Calculated defect formation energy and density of states near the Fermi level of point defects in crystals that contain palladium

We calculated the defect formation energy and density of states near the Fermi level of 9 point defects in crystals that contain palladium. The calculations used PBEsol and were run in VASP.

<table>
<tr><th>crystal</th><th>crystal structure</th><th>defect</th><th>defect formation energy (eV)</th><th>DOS within 0.4 eV of the Fermi level (states/eV per atom)</th></tr>
<tr><td>PdPtSi2</td><td>P2_1/m</td><td>Pd interstitial, −3% biaxial strain in the (010) plane, cell of 33 atoms</td><td>1.90</td><td>0.222</td></tr>
<tr><td>LaPd2Sb2</td><td>P4/nmm</td><td>Sb vacancy (5-fold site), cell of 29 atoms</td><td>3.04</td><td>0.499</td></tr>
<tr><td>TiPdGe</td><td>P-62m</td><td>Pd-on-Ge antisite (next to 6 Pd and 3 Ti), cell of 27 atoms</td><td>1.45</td><td>0.689</td></tr>
<tr><td>Ni3Pd2PtSi3</td><td>Amm2</td><td>Pd vacancy, cell of 35 atoms</td><td>1.81</td><td>0.265</td></tr>
<tr><td>PdSbSe</td><td>P2_13</td><td>Pd-on-Se antisite, cell of 24 atoms</td><td>1.33</td><td>0.427</td></tr>
<tr><td>NbPd3</td><td>I4/mmm</td><td>Pd vacancy (site 1 of 2), cell of 35 atoms</td><td>1.43</td><td>0.509</td></tr>
<tr><td>Pd2As</td><td>P-62m</td><td>As vacancy (site 2 of 2), cell of 26 atoms</td><td>0.54</td><td>0.411</td></tr>
<tr><td>Pd2Si</td><td>I4/mmm</td><td>Pd vacancy, +1.5% biaxial strain in the (001) plane, cell of 23 atoms</td><td>1.10</td><td>0.431</td></tr>
<tr><td>Au3Pd</td><td>Cu3Au type</td><td>B interstitial, cell of 33 atoms</td><td>0.34</td><td>0.312</td></tr>
</table>

The Pd-on-Ge antisite in TiPdGe has the highest density of states near the Fermi level in the table, 0.689 states/eV per atom. The Pd interstitial in PdPtSi2 has the lowest, 0.222 states/eV per atom. Here the density of states near the Fermi level and the defect formation energy seem unrelated. Neither tracks the other in a clear way.

The defects carry no charge. Their energies refer to the pure elements as the source and sink of atoms.